Calculated values of the density of states near the Fermi level, formation energy and Young's modulus are reported for 8 crystals that contain arsenic. All calculations were performed with Quantum ESPRESSO 7.5 at the PBE level.

| crystal | DOS within 0.2 eV of the Fermi level (states/eV per atom) | formation energy (eV/atom) | Young's modulus (GPa) |
|---|---|---|---|
| Ca3GeAs (Pm-3m) | 0.94 | -0.520 | 48 |
| InAs (rock salt) | 0.60 | -0.050 | 67 |
| AlAs (rock salt) | 0.43 | -0.208 | 85 |
| SnAs (rock salt) | 0.33 | -0.056 | 88 |
| YAs (rock salt) | 0.11 | -1.569 | 126 |
| TiAs (rock salt) | 0.79 | -0.831 | 159 |
| NbAs (WC type) | 0.21 | -0.675 | 244 |
| Nb2AsP (Imm2) | 0.18 | -0.858 | 252 |

A higher Young's modulus is generally accompanied by a lower formation energy, although the trend is not strict. One counterexample is found in SnAs, whose Young's modulus is higher than that of Ca3GeAs (88 GPa against 48 GPa) while its formation energy is higher (-0.056 eV/atom against -0.520 eV/atom). The highest Young's modulus is found for Nb2AsP (252 GPa), the lowest for Ca3GeAs (48 GPa).